### Ionisation energy, electron affinity and minimum direct gap of films with (11-20) faces that contain antimony

The table lists the ionisation energy, electron affinity and minimum direct gap of 15 films with (11-20) faces that contain antimony, calculated with PBE in VASP.

```
crystal,crystal structure,film,ionisation energy (eV),electron affinity (eV),minimum direct gap (eV)
AlIn2SbAs2(11-20),P3m1,4.4 Å,5.2,3.66,1.586
Al2In3Sb3As2(11-20),R3m,4.4 Å,5.1,3.73,1.477
Al3Ga2Sb5(11-20),R3m,4.4 Å,5.0,3.75,1.408
AlSb(11-20),wurtzite,8.8 Å,5.0,3.78,1.352
Ga2In3Sb4As(11-20),R3m,4.5 Å,4.9,3.81,1.345
AlGa3Sb2As2(11-20),P3m1,8.4 Å,5.0,3.92,1.245
GaInSbAs(11-20),P3m1,6.5 Å,4.9,4.45,0.872
B2SbAs(11-20),R3m,7.2 Å,5.0,4.61,0.806
BaHfBiSb(11-20),R3m,4.4 Å,4.0,3.19,0.798
Al2Ga2BiSb2As(11-20),–,"9 Å, As at the surface",4.7,4.02,0.679
Ga2SbAs(11-20),R3m,10.6 Å,4.7,4.22,0.454
Cd2Si2SbAs3(11-20),–,"8 Å, Sb at the surface",4.7,4.42,0.432
Mg2Sn2SbAs3(11-20),–,"9 Å, Sb at the surface",4.9,4.50,0.430
Al2InSb3(11-20),P3m1,6.7 Å,4.8,4.64,0.423
Bi2SbAs(11-20),–,"9 Å, As at the surface",4.5,4.27,0.272
```

The electron affinity is largest for Al2InSb3(11-20) (4.64 eV) and smallest for BaHfBiSb(11-20) (3.19 eV). Electron affinity and minimum direct gap mostly run opposite: a larger electron affinity usually means a smaller minimum direct gap. Counterexample: AlSb(11-20) and BaHfBiSb(11-20). Electron affinity: 3.78 eV and 3.19 eV. Minimum direct gap: 1.352 eV and 0.798 eV. So AlSb(11-20) has the larger electron affinity and yet the larger minimum direct gap. Another exception follows from the values. Electron affinity: B2SbAs(11-20) 4.61 eV, Bi2SbAs(11-20) 4.27 eV. Minimum direct gap: B2SbAs(11-20) 0.806 eV, Bi2SbAs(11-20) 0.272 eV. Thus B2SbAs(11-20) has the larger electron affinity of the two, while its minimum direct gap is larger.